The table lists the band gaps of 9 crystals of three elements, calculated with evGW@r2SCAN in VASP. Structural relaxation was carried out earlier with a separate method, PBEsol. The column for mean atomic mass is derived from the formula, not from the calculations.

```
crystal	structure	band gap (eV)	mean atomic mass (u)
NaLi3O4	C2/m	7.0	13.48
Li3PO4	Pmn2_1	10.2	14.47
Ti2N2O	Cmc2_1	4.3	27.95
B3AsP2	Pmm2	2.0	28.22
ScCrO3	R3c	5.4	28.99
Zr2N2O	I4/mmm	3.0	45.29
Al2HgSe2	R-3m	2.2	82.50
KTlO	C2/m	2.4	86.49
RbMnSb	P4/nmm	1.5	87.39
```

- On the whole, the band gap and the mean atomic mass move in opposite directions, with a larger band gap mostly matching a lower mean atomic mass.
- A departure from this pattern appears for Zr2N2O and B3AsP2. The band gap is larger for Zr2N2O (3.0 eV) than for B3AsP2 (2.0 eV), yet the mean atomic mass is higher for Zr2N2O (45.29 u) than for B3AsP2 (28.22 u).
- Across the table, the band gap spans from 1.5 eV for RbMnSb up to 10.2 eV for Li3PO4.
- Averaged over the 6 crystals that contain oxygen, the band gap is 5.4 eV, against 1.9 eV for the rest.